### Exercise: degree of spin polarisation near the Fermi level, Fermi velocity and net spin moment per atom across crystals that contain platinum

The table below lists the calculated degree of spin polarisation near the Fermi level, Fermi velocity and net spin moment per atom of 11 crystals that contain platinum, obtained with r2SCAN+rVV10 in VASP 6.6.1. All geometries come from an earlier relaxation with PBEsol.

```
crystal    structure  degree of spin polarisation (%)  mean Fermi velocity (×10⁵ m/s)  net moment per atom (μB)
MnAgPtSn       F-43m                             9.21                             7.5                       1.1
FePt            R-3m                            53.83                             4.9                       1.6
Fe2NiPt         Cmmm                            51.70                             4.9                       1.7
NiPdPt          P3m1                            57.48                             4.7                       0.6
FePt3     Cu3Au type                            23.86                             4.3                       1.2
FePtB2          Amm2                            16.72                             4.3                       0.4
Co2NiPt       I4/mmm                            63.25                             4.3                       1.2
Co2NiPt         Cmmm                            61.78                             4.1                       1.2
Co2NiPt       P4/mmm                            60.24                             4.0                       1.3
CoNiPt2           Cm                            67.24                             3.4                       0.9
AlCo2Pt         Pmmm                            61.09                             2.8                       0.8
```

At the top of the range stands MnAgPtSn, with a Fermi velocity of 7.5 ×10⁵ m/s. At the bottom stands AlCo2Pt, with 2.8 ×10⁵ m/s. Next, set degree of spin polarisation near the Fermi level against Fermi velocity. On the whole, the crystals with a higher degree of spin polarisation near the Fermi level are those with a lower Fermi velocity. FePt runs against this trend. Its degree of spin polarisation near the Fermi level is higher than that of FePtB2 (53.83 % against 16.72 %), yet its Fermi velocity is higher (4.9 ×10⁵ m/s against 4.3 ×10⁵ m/s).